**Maximum atomic spin moment and maximum gap near the Fermi level for point defects in crystals that contain tin**

Listed are 11 point defects in crystals that contain tin with their maximum atomic spin moment and maximum gap near the Fermi level, all computed at the HSEsol level in VASP 6.6.1. The crystal structures were relaxed beforehand with PBEsol.

\begin{tabular}{lrrrr}
\hline
crystal & crystal structure & defect & max. spin moment of an atom (μB) & max. gap near the Fermi level (eV) \\
\hline
Sn3Pb5Se8 & P2/m & Se-on-Pb antisite (site 3 of 3), cell of 32 atoms & 0.6 & 0.3 \\
Ba2Sn & Pnma & Cd-doped, cell of 24 atoms & 0.1 & 0.3 \\
CdSnO3 & C2/m & 16.7\% N & 0.6 & 0.4 \\
GeSn3O8 & Pmmm & Sn vacancy (site 1 of 3), cell of 23 atoms & 0.6 & 0.5 \\
TiSnO4 & Pmn2\_1 & Sn vacancy, cell of 23 atoms & 0.7 & 1.2 \\
Ge3Sn3N8 & Pm & Sn vacancy (site 1 of 3), cell of 27 atoms & 0.6 & 1.3 \\
Sn2SeS3 & Imm2 & Fe-doped, cell of 24 atoms & 2.4 & 0.9 \\
SiSn3O8 & Cmmm & N-doped, cell of 24 atoms & 0.6 & 3.0 \\
SiGe2Sn3N8 & Pm & Al-doped, cell of 28 atoms & 0.2 & 1.7 \\
KLiSnN2 & P-4m2 & Ga-doped, cell of 30 atoms & 0.2 & 1.1 \\
Sn3N4 & Fd-3m & In-doped, cell of 28 atoms & 0.1 & 1.1 \\
\hline
\end{tabular}

The maximum gap near the Fermi level shows no clear dependence on the maximum atomic spin moment in these data.